**Films that contain aluminium: electron affinity and ionisation energy**

The table lists the electron affinity and ionisation energy of 11 films that contain aluminium. All values were calculated with PBEsol+D3 in GPAW 26.7.0. The geometries come from an earlier relaxation with r2SCAN, a separate method.

| crystal | crystal structure | film | electron affinity (eV) | ionisation energy (eV) |
|---|---|---|---|---|
| AlP(110) | zinc blende | 17.4 Å | 4.47 | 5.6 |
| GaAlN2(010) | Cm | 7.9 Å | 3.52 | 5.7 |
| Al2GaAs3(11-20) | P3m1 | 8.0 Å | 4.06 | 5.2 |
| AlGa4As4P(100) | Imm2 | 6.0 Å | 4.83 | 5.2 |
| Al2InBP4(11-20) | P3m1 | 3.8 Å | 3.90 | 5.2 |
| AlN(10-10) | wurtzite | 16.2 Å | 2.88 | 5.7 |
| Al2GaN3(11-20) | P-3m1 | 8.7 Å | 4.12 | 4.7 |
| InAlSb2(11-20) | R3m | 4.5 Å | 3.59 | 4.9 |
| AlSb(110) | zinc blende | 13.2 Å | 4.18 | 4.9 |
| MgAl2C2(10-11) | P-3m1 | 5.2 Å | 2.34 | 3.7 |
| AlGa4Sb5(100) | Imm2 | 4.3 Å | 3.89 | 4.9 |

The largest electron affinity belongs to AlGa4As4P(100). The smallest electron affinity belongs to MgAl2C2(10-11). No clear link between the electron affinity and the ionisation energy appears in this table. Consider the 3 crystals that contain phosphorus. Their electron affinity has a mean of 4.40 eV. The other crystals have a mean electron affinity of 3.57 eV.